The table below collects the formation energy, volume per atom and maximum atomic spin moment of 9 crystals that contain magnesium, all of which were calculated at the PBE+U level with VASP.

| crystal | formation energy (eV/atom) | volume per atom (Å³) | max. spin moment of an atom (μB) |
|---|---|---|---|
| Ba4Mg3NiF16 (Cm) | −3.85 | 15.1 | 1.8 |
| LiMgNiF6 (P-31c) | −2.85 | 10.6 | 2.3 |
| Mg2Ta2Co2O9 (P-3c1) | −2.76 | 11.1 | 2.7 |
| Mg4V2O7 (Cmce) | −2.63 | 10.7 | 1.8 |
| Mg3V8CoO16 (C2) | −2.60 | 11.2 | 2.7 |
| Mg3Co3B4O12 (R3) | −2.50 | 11.0 | 2.7 |
| Mg4Co2O7 (Cmc2_1) | −2.20 | 10.3 | 2.9 |
| MgMn4Ni3O12 (Im-3) | −1.65 | 9.7 | 3.0 |
| GdMg8Ni4 (I4/mmm) | −0.14 | 17.7 | 7.0 |

At one end of the range of formation energies stands GdMg8Ni4 with −0.14 eV/atom, at the other Ba4Mg3NiF16 with −3.85 eV/atom. On the whole, the formation energy and the maximum atomic spin moment rise together: where the formation energy is higher, the maximum atomic spin moment is usually larger too. One pair that goes against it is Mg4V2O7 and LiMgNiF6. Although Mg4V2O7 has the higher formation energy, −2.63 eV/atom compared with −2.85 eV/atom, its maximum atomic spin moment of 1.8 μB is smaller than the 2.3 μB of LiMgNiF6. It should be kept in mind that such calculations cannot establish whether every one of these crystals can actually be made, and some are known only on paper.